Debye temperature and density computed for a set of crystals of space group Pm

We report the Debye temperature and density of 7 crystals of space group Pm. All values were computed with PET-OMat-S in UPET 0.3.1.

```
crystal        elastic Debye temperature (K)  density (g/cm³)
La2ScTiO6                                389             4.89
ZnCd7Te4Se2S2                            181             5.28
Y3Sc3FeSbP                               316             4.94
Al2Co5Cu3                                414             7.58
Al2Ga4As5N                               351             4.75
Fe2Ni3Pd3                                339             9.79
MnFe3Co2Ni6                              434             8.54
```

In this set, the density does not follow the Debye temperature in any clear way. Among these crystals, the Debye temperature is highest for MnFe3Co2Ni6 (434 K). It is lowest for ZnCd7Te4Se2S2 (181 K).